This table presents the band gap, formation energy, mean nearest-neighbour distance and effective electron mass of 11 crystals that contain yttrium. The values were computed with rev-vdW-DF2 using VASP.

```
crystal     structure  band gap (eV)  formation energy (eV/atom)  mean nearest-neighbour distance (Å)  electron mass (mₑ)
YGeSb3Te7        P3m1          0.397                      -0.385                                3.015                 0.2
YGa2BN4          P3m1          1.295                      -0.487                                1.839                 0.5
YGa4InN6         P3m1          0.707                      -0.559                                1.993                 0.1
Y2GeSb2Te7       P3m1          0.523                      -0.651                                3.008                 0.4
YGaBN3           Cmcm          0.611                      -0.652                                1.746                 0.5
YAlBN3           P3m1          0.324                      -0.677                                1.846                 0.6
Y2GaBN4          Pmm2          0.369                      -0.722                                1.833                 0.2
Y2Ge2Te5        P-3m1          0.908                      -0.791                                2.991                 0.2
YAlBN3           Cmcm          0.642                      -0.970                                1.716                 0.5
Y2Se3            Pnma          0.345                      -1.954                                2.890                 0.4
Y2Ge2O5         P-3m1          0.632                      -2.334                                2.295                 0.4
```

The values of the formation energy and the band gap vary independently of each other in this table, as far as can be seen. The extremes of the band gap in this set are YGa2BN4, at 1.295 eV, and YAlBN3 (P3m1), at 0.324 eV, the former being the largest and the latter the smallest.